The table lists net spin moment per atom and formation energy for 15 crystals of space group C2. All values were calculated at the PBE+U level with VASP.

```
crystal	net moment per atom (μB)	formation energy (eV/atom)
Li5Ni5Cu2O12	0.3	-1.441
Na4Cr3FeO8	0.1	-2.149
MnGa2As3O12	0.2	-1.861
NaVAs2O7	0.2	-1.999
Sr3Ni2Sn4O14	0.1	-2.093
La3CrAl5O14	0.1	-3.444
V8ZnCu3O16	0.0	-2.136
CaCr2SiO6	0.6	-2.761
ZnCr2Co3O8	0.0	-1.613
BaV2O5	0.0	-2.753
Mn11HgO16	0.2	-1.940
V4Co2O9F3	0.5	-2.310
Mn7Co5O16	0.1	-1.736
Sr7MnNi2O12	0.2	-2.446
Ca7CoPb2O12	0.1	-2.521
```

The net spin moment per atom does not follow the formation energy in any obvious way. Li5Ni5Cu2O12 has the highest formation energy here (-1.441 eV/atom). La3CrAl5O14 has the lowest (-3.444 eV/atom).